Below are 13 crystals that contain gallium with their band gap and formation energy, all computed at the PBEsol level using Quantum ESPRESSO.

\begin{tabular}{lrr}
\hline
crystal & band gap (eV) & formation energy (eV/atom) \\
\hline
Ga2SbN (R3m) & 0.000 & 0.144 \\
GaIn2SbN2 (Imm2) & 0.000 & 0.037 \\
Ga2InAsN2 (P3m1) & 0.000 & -0.085 \\
GaIn3SbP3 (Pmm2) & 0.000 & -0.162 \\
Ta2Ga3 (P4/m) & 0.000 & -0.188 \\
Ga5As3N2 (C2) & 0.178 & -0.269 \\
Ga7As3P4 (R3m) & 0.927 & -0.357 \\
ScAlGa3InN6 (Cm) & 1.664 & -0.780 \\
YSc2Ga3N6 (Pm) & 1.073 & -1.033 \\
Sc2GaIn3Cu6O12 (P-31m) & 0.666 & -1.606 \\
NbGaPb2O6 (P4/mmm) & 1.141 & -1.926 \\
Al3GaCu4O8 (P-3m1) & 1.508 & -1.929 \\
GaPbBO4 (Pnma) & 3.138 & -1.970 \\
\hline
\end{tabular}

On the whole, entries whose band gap is larger show a lower formation energy. ScAlGa3InN6 runs against this trend: its band gap is larger than that of Sc2GaIn3Cu6O12 (1.664 eV against 0.666 eV), yet its formation energy, at −0.780 eV/atom, is higher than the −1.606 eV/atom of Sc2GaIn3Cu6O12. Mean band gap: 1.613 eV for the 4 crystals that contain oxygen, 0.427 eV for the others.

Calculations of this kind do not show whether all of these crystals can be made, and some exist only on paper.